### Point defects in crystals that contain phosphorus, maximum gap near the Fermi level and change in volume per atom

Calculated maximum gap near the Fermi level and change in volume per atom of 19 point defects in crystals that contain phosphorus are given below. Method: PBE. Program: VASP.

| crystal | crystal structure | defect | max. gap near the Fermi level (eV) | change in volume (%) |
|---|---|---|---|---|
| Al2In2SbAs2P | Pmm2 | 12.5% Se | 0.3 | 1.2 |
| B6P | R-3m | Pb-doped, cell of 28 atoms | 1.5 | 5.9 |
| AlGa3In2P6 | Cm | 25% Cd | 0.8 | −0.4 |
| AlGaIn4P6 | Pm | C-doped, cell of 24 atoms | 0.6 | −3.9 |
| GaAlP2 | R3m | Zn-doped, cell of 28 atoms | 1.6 | −0.2 |
| AlGa2In3P6 | P3m1 | Hg-doped, cell of 36 atoms | 0.7 | 1.0 |
| Al2GaInP4 | Pm | Pb-doped, cell of 32 atoms | 0.7 | 1.2 |
| GaBP2 | R3m | Si-doped, +1.6% biaxial strain in the (0001) plane, cell of 28 atoms | 0.8 | 0.7 |
| NbPO5 | P4/nmm | Ge-doped, cell of 28 atoms | 3.5 | 2.0 |
| BP | wurtzite | Si-doped, cell of 36 atoms | 0.9 | 0.3 |
| Sr2ZnP2 | Ibam | S-doped, cell of 30 atoms | 0.8 | −0.1 |
| Al3AsP2 | C222 | 25% Se | 1.2 | 1.6 |
| Al2AsP | P-4m2 | Se-doped, cell of 32 atoms | 1.1 | −0.3 |
| InP | I-4m2 | C-doped, −1.5% biaxial strain in the (001) plane, cell of 32 atoms | 0.5 | −1.9 |
| AlIn2AsP2 | P3m1 | Se-doped, cell of 24 atoms | 0.3 | 2.5 |
| AlP | zinc blende | S-doped, cell of 32 atoms | 1.5 | −0.5 |
| Li3PSe4 | I-42m | Pb-doped, cell of 32 atoms | 0.8 | 5.2 |
| GaP | I-4m2 | Zn-doped, +1.2% biaxial strain in the (001) plane, cell of 32 atoms | 1.4 | −0.2 |
| Al2InP3 | Cmc2_1 | Cd-doped, cell of 36 atoms | 1.8 | −0.1 |

The mean maximum gap near the Fermi level is 0.7 eV among the 8 crystals that contain indium and 1.4 eV among the others. Change in volume per atom and maximum gap near the Fermi level show no clear relation in this table.